Table of net spin moment per atom and band gap on the k-point mesh, crystals of space group Cmc2_1

The table gives net spin moment per atom and band gap on the k-point mesh of 8 crystals of space group Cmc2_1. These are calculated values, obtained with r2SCAN in VASP. The crystal structures were relaxed beforehand with PBE+U. Gaps under 0.1 eV are given as zero. The calculations do not give the mean atomic mass. The formula fixes it.

| crystal | mean atomic mass (u) | net moment per atom (μB) | gap on the k-point mesh (eV) |
|---|---|---|---|
| NiHg2OF4 | 69 | 0.250 | 0.9 |
| La3VO6 | 56 | 0.200 | 1.0 |
| Mn2CoBiO6 | 47 | 0.400 | 0.3 |
| BaCoF4 | 45 | 0.000 | 1.9 |
| La2TiCrO7 | 45 | 0.182 | 0.1 |
| ScVCd2O6 | 42 | 0.000 | 2.5 |
| Mn2Ni3O7 | 33 | 0.857 | 0.0 |
| ScVFe2O6 | 30 | 0.000 | 0.5 |

Crystals with a larger band gap on the k-point mesh mostly have a smaller net spin moment per atom. NiHg2OF4 and La2TiCrO7 do not fit. With 0.9 eV against 0.1 eV, NiHg2OF4 has the larger band gap on the k-point mesh. Its net spin moment per atom, 0.250 μB, is nonetheless larger than that of La2TiCrO7, 0.182 μB. Grouped by whether they contain vanadium: mean net spin moment per atom is 0.067 μB for the 3 that do and 0.338 μB for those that do not.